**Computed c-axis phonon-limited electron mobility at 300 K, basal-plane phonon-limited hole mobility at 300 K, transverse speed of sound and effective electron mass of crystals with the wurtzite structure**

Here we turn to 6 crystals with the wurtzite structure. Their c-axis phonon-limited electron mobility at 300 K, basal-plane phonon-limited hole mobility at 300 K, transverse speed of sound and effective electron mass, as listed in the table, come from calculations with r2SCAN performed in VASP 6.6.1. For the mobility, the bands were fitted to HSE06 in VASP, and the electron–phonon couplings come from a GGA in Quantum ESPRESSO.

| crystal | c-axis phonon-limited electron mobility at 300 K (cm²/(V s)) | basal-plane phonon-limited hole mobility at 300 K (cm²/(V s)) | transverse speed of sound (km/s) | electron mass (mₑ) |
|---|---|---|---|---|
| AlN | 582.8 | 27.65 | 6.4 | 0.31 |
| AlAs | 296.6 | 300.67 | 3.4 | 0.31 |
| MgTe | 427.5 | 26.61 | 1.9 | 0.20 |
| GaN | 1663.4 | 66.86 | 4.3 | 0.18 |
| CdS | 381.0 | 25.85 | 1.9 | 0.16 |
| CdSe | 724.2 | 40.32 | 1.6 | 0.10 |

A higher transverse speed of sound generally goes along with a larger effective electron mass in this table. A comparison of GaN with AlAs runs the other way. With 4.3 km/s against 3.4 km/s, the transverse speed of sound of GaN is higher, while its effective electron mass, 0.18 mₑ against 0.31 mₑ, is smaller.